Calculated minimum direct gap and effective electron mass of crystals of four elements

We calculated the minimum direct gap and effective electron mass of 17 crystals of four elements. The method was PBE. The calculations ran in GPAW. These calculations start from structures relaxed with LDA. The mean atomic mass comes from the formula alone. No calculation was needed for it.

```
crystal      structure  minimum direct gap (eV)  electron mass (mₑ)  mean atomic mass (u)
ZnCdSb3I            Cc                      1.1               0.223                   112
Ga2In4As3P3         Cm                      0.4               0.040                    76
Ba2TaBiO6        Fm-3m                      2.5               0.776                    76
YGaBiN3           P3m1                      0.5               0.151                    68
BaZr2PbO6           Pm                      3.5               0.709                    62
AlGaIn4N6         P3m1                      0.4               0.065                    53
Al3SbAsP          P3m1                      0.7               0.338                    51
Cd2GeSnO6           R3                      1.6               0.193                    51
BaSrZr2O6         Pmm2                      3.4               0.524                    50
Ca2ZrPbO6       P4/mmm                      2.7               0.332                    47
Li2NbBiO6           R3                      1.8               0.641                    41
YScGaN3           P3m1                      1.8               0.349                    41
ZrTiGe2O6         I4mm                      2.5               0.433                    38
Al2GaInO6           R3                      3.4               0.325                    33
Sc2TiZnO6           R3                      3.5               1.912                    30
ScGa2PO7            Cm                      4.3               0.472                    30
ScAl2GaN4         P3m1                      3.0               0.901                    28
```

The effective electron mass and the minimum direct gap tend to rise together. There may be exceptions. The tendency does not hold for Li2NbBiO6 and Al2GaInO6. The effective electron mass of Li2NbBiO6 is 0.641 mₑ, that of Al2GaInO6 is 0.325 mₑ. The minimum direct gap of Li2NbBiO6 is 1.8 eV, that of Al2GaInO6 is 3.4 eV, so it is smaller for Li2NbBiO6. ScAl2GaN4 and ScGa2PO7 are another exception. ScAl2GaN4 has the larger effective electron mass, with 0.901 mₑ against 0.472 mₑ. Yet its minimum direct gap of 3.0 eV is smaller than that of ScGa2PO7, which is 4.3 eV. Sc2TiZnO6 has the largest effective electron mass, with 1.912 mₑ. Ga2In4As3P3 has the smallest, with 0.040 mₑ. Al3SbAsP (0.338 mₑ) and Ca2ZrPbO6 (0.332 mₑ) are close in effective electron mass. In minimum direct gap they are far apart, at 0.7 eV and 2.7 eV. Split the table into two groups. The 4 crystals that contain scandium have a mean effective electron mass of 0.908 mₑ. The rest have a mean of 0.365 mₑ.